**Calculated mean nearest-neighbour distance and band gap of crystals of space group Pnma**

The following table contains the mean nearest-neighbour distance and band gap of 8 crystals of space group Pnma. All values are calculated, using PBEsol in VASP.

| crystal | mean nearest-neighbour distance (Å) | band gap (eV) |
|---|---|---|
| PbHBrO | 1.7710 | 3.0 |
| Pd3B | 2.1490 | 0.0 |
| CoP | 2.1795 | 0.0 |
| RhSi | 2.4097 | 0.0 |
| TiNiGe | 2.4244 | 0.0 |
| PdGe | 2.4838 | 0.0 |
| K2S3 | 2.5033 | 1.2 |
| YAl3Ni | 2.5156 | 0.0 |

For these crystals, knowing the band gap gives little indication of the mean nearest-neighbour distance. Of the crystals in the table, YAl3Ni has the largest mean nearest-neighbour distance (2.5156 Å) and PbHBrO the smallest (1.7710 Å). It is known that PBEsol tends to give band gaps below the measured values.